For each of 21 crystals of three elements, the workflow calculated the density, elastic constant C11 and Debye temperature with PET-OMAD-S, using UPET 0.3.1. The results are collected in the following table.

```
crystal,structure,density (g/cm³),C11 (GPa),elastic Debye temperature (K)
ZrZnH6,R-3m,5.1,177.9,447
Mg4PBr5,P-62m,3.1,38.4,196
ScGaPd2,Heusler,8.7,150.3,238
TiAlPd2,Heusler,8.1,180.9,302
Hf3TaB8,P6/mmm,11.7,541.2,648
TiNb2Ru3,P4/mmm,9.9,329.2,355
In2Pt8P,P4/mmm,17.6,276.5,248
TiGaNi2,Heusler,7.9,194.4,366
PdIrO2,R-3m,11.0,257.9,307
Sc4AlN5,I4/mmm,4.3,425.3,924
AlIn3P4,P3m1,4.3,113.7,315
AlGaBi2,P4/mmm,8.6,69.1,127
NaIO4,I4_1/a,4.1,48.3,232
MgHfP2,R-3m,6.0,162.7,356
ZnHgS2,R3m,6.2,96.2,228
WMoN2,P-3m1,12.9,546.9,618
VW4Si10,I4/mmm,8.9,368.6,594
TiTa2N,P4/nmm,12.8,273.0,323
Pb2TeS,R-3m,8.1,77.0,182
CuAsS2,P3m1,4.8,126.2,308
MgSiS3,R-3,2.8,159.1,506
```

Among all entries, Sc4AlN5 shows the highest Debye temperature and AlGaBi2 the lowest Debye temperature, with values of 924 K and 127 K respectively. Across the table, crystals with a higher Debye temperature mostly have a higher elastic constant C11 as well, although the link is not strict. The comparison between MgSiS3 and In2Pt8P departs from this pattern, since MgSiS3 has the higher Debye temperature, 506 K against 248 K, while its elastic constant C11 is lower, 159.1 GPa against 276.5 GPa. Likewise, ZrZnH6 has a higher Debye temperature than TiTa2N (447 K against 323 K), and still the elastic constant C11 of ZrZnH6 is lower, with 177.9 GPa compared with 273.0 GPa. The 3 crystals that contain nitrogen have a mean Debye temperature of 622 K, while the remaining crystals average 331 K.